Point defects in crystals that contain zirconium and their density of states near the Fermi level, distance to the site's neighbours and change in volume per atom

The density of states near the Fermi level, distance to the site's neighbours and change in volume per atom shown here for 16 point defects in crystals that contain zirconium were not measured but calculated, with PBEsol as implemented in VASP 6.6.1.

<table>
<tr><th>crystal</th><th>crystal structure</th><th>defect</th><th>DOS within 0.4 eV of the Fermi level (states/eV per atom)</th><th>mean distance to neighbours (Å)</th><th>change in volume (%)</th></tr>
<tr><td>Zr2Si</td><td>I4/mcm</td><td>25% Ta</td><td>0.46</td><td>3.13</td><td>-4.889</td></tr>
<tr><td>ZrHfTiN3</td><td>P3m1</td><td>V-doped, cell of 24 atoms</td><td>0.37</td><td>2.20</td><td>-2.106</td></tr>
<tr><td>Zr3Au</td><td>Pm-3n</td><td>Cu-doped, cell of 32 atoms</td><td>1.05</td><td>3.03</td><td>-0.447</td></tr>
<tr><td>ZrH</td><td>P4_2/mmc</td><td>6.25% Hf</td><td>0.55</td><td>2.00</td><td>-0.375</td></tr>
<tr><td>ZrHfCN</td><td>R3m</td><td>Sn-doped, cell of 28 atoms</td><td>0.25</td><td>2.32</td><td>0.478</td></tr>
<tr><td>Zr2Ti2C3N</td><td>R3m</td><td>12.5% Nb</td><td>0.24</td><td>2.22</td><td>0.561</td></tr>
<tr><td>ZrTiNO</td><td>R3m</td><td>14.3% Nb</td><td>0.39</td><td>2.25</td><td>0.650</td></tr>
<tr><td>Zr3CN2</td><td>I4/mmm</td><td>B-doped, cell of 30 atoms</td><td>0.25</td><td>2.33</td><td>1.268</td></tr>
<tr><td>ZrFe2</td><td>cubic Laves</td><td>Mo-doped, cell of 24 atoms</td><td>1.01</td><td>2.49</td><td>1.545</td></tr>
<tr><td>Zr2HfCN2</td><td>P3m1</td><td>11.1% P</td><td>0.29</td><td>2.44</td><td>1.570</td></tr>
<tr><td>ZrTi3Si8</td><td>Cm</td><td>Hf-doped, cell of 24 atoms</td><td>0.28</td><td>2.71</td><td>1.788</td></tr>
<tr><td>ZrHfTi2Si8</td><td>Pm</td><td>Ag-doped, cell of 24 atoms</td><td>0.27</td><td>2.77</td><td>2.700</td></tr>
<tr><td>ZrTiCN</td><td>R3m</td><td>Si-doped, cell of 28 atoms</td><td>0.32</td><td>2.43</td><td>3.906</td></tr>
<tr><td>ZrTiN2</td><td>Cmmm</td><td>25% Sn</td><td>0.33</td><td>2.22</td><td>4.161</td></tr>
<tr><td>ZrHfN2</td><td>P4/nmm</td><td>25% Sn</td><td>0.27</td><td>2.67</td><td>8.053</td></tr>
<tr><td>Zr3HfN4</td><td>Cmmm</td><td>25% P</td><td>0.32</td><td>2.50</td><td>13.187</td></tr>
</table>

The distance to the site's neighbours ranged from 2.00 Å for ZrH with 6.25% Hf to 3.13 Å for Zr2Si with 25% Ta. Within this set of crystals, the change in volume per atom and the distance to the site's neighbours showed no clear connection. The 3 crystals that contain silicon had a mean distance to the site's neighbours of 2.87 Å, against 2.39 Å for the others.